Table of effective electron mass, bulk modulus, shear modulus and mean nearest-neighbour distance for crystals that contain aluminium

For 7 crystals that contain aluminium, effective electron mass, bulk modulus, shear modulus and mean nearest-neighbour distance were calculated with PBE+D3 using SIESTA and are tabulated below.

```
crystal             structure  electron mass (mₑ)  bulk modulus (GPa)  shear modulus (GPa)  mean nearest-neighbour distance (Å)
Al3InSb2As2              Cmm2                 0.1               57.05                30.90                               2.5814
Al5As3P2                  R3m                 0.3               75.75                43.00                               2.4174
Al2AsP                    R3m                 0.3               75.75                43.16                               2.4077
LaAlO3       cubic perovskite                 0.5              191.06               137.88                               2.0564
AlGa2InO6                  R3                 0.2              188.47                90.61                               1.9529
MgZnAl4O8               F-43m                 0.4              183.55                93.59                               1.9367
AlN                  wurtzite                 0.3              194.41               119.60                               1.8968
```

The effective electron mass ranges from 0.1 mₑ for Al3InSb2As2 to 0.5 mₑ for LaAlO3. A higher shear modulus tends to go with a larger effective electron mass, with some exceptions.

The trend does not hold for AlGa2InO6 and Al5As3P2. AlGa2InO6 has the higher shear modulus, 90.61 GPa against 43.00 GPa, but its effective electron mass is smaller, 0.2 mₑ against 0.3 mₑ. For the 3 crystals that contain oxygen, the effective electron mass averages 0.4 mₑ. The remaining crystals average 0.2 mₑ.